Calculations with PBE in Quantum ESPRESSO 7.5 give the Fermi velocity, density of states near the Fermi level and formation energy of 13 crystals that contain indium, collected in the table. The column of mean atomic mass is derived from the formula alone.

```
crystal            mean Fermi velocity (×10⁵ m/s)  mean atomic mass (u)  DOS within 0.2 eV of the Fermi level (states/eV per atom)  formation energy (eV/atom)
InPb (CsCl type)                           12.449                 161.0                                                        0.5                        0.02
AlInBi2 (R-3m)                              8.158                 139.9                                                        0.6                        0.12
InAuPd2 (Heusler)                           8.825                 131.2                                                        0.4                       -0.40
InAg (C2/m)                                11.711                 111.3                                                        0.3                        0.02
In2TeSe (P4/mmm)                            8.327                 109.1                                                        0.4                       -0.35
In2SbAs (R-3m)                              7.853                 106.6                                                        0.5                       -0.01
TiIn (WC type)                              2.718                  81.3                                                        1.3                       -0.02
AlIn (P4/mmm)                              14.465                  70.9                                                        0.4                        0.18
InCuSO (Pmm2)                               2.221                  56.6                                                        0.2                       -0.65
InAsN2 (P-4m2)                              6.178                  54.4                                                        0.2                        0.57
InCuO2 (P4mm)                               4.858                  52.6                                                        0.4                       -0.69
AlInP2 (R-3m)                               5.635                  50.9                                                        0.5                       -0.15
LiInPCl (P-6m2)                             2.218                  47.0                                                        0.9                       -0.38
```

The highest Fermi velocity belongs to AlIn (14.465 ×10⁵ m/s), the lowest to LiInPCl (2.218 ×10⁵ m/s). A higher mean atomic mass mostly goes with a higher Fermi velocity. AlInBi2 departs from this trend: its mean atomic mass of 139.9 u exceeds the 70.9 u of AlIn, yet its Fermi velocity of 8.158 ×10⁵ m/s is lower than the 14.465 ×10⁵ m/s of AlIn. Another counterexample involves TiIn and InAsN2. Although TiIn has the higher mean atomic mass of the two (81.3 u against 54.4 u), its Fermi velocity of 2.718 ×10⁵ m/s is lower than the value of 6.178 ×10⁵ m/s for InAsN2.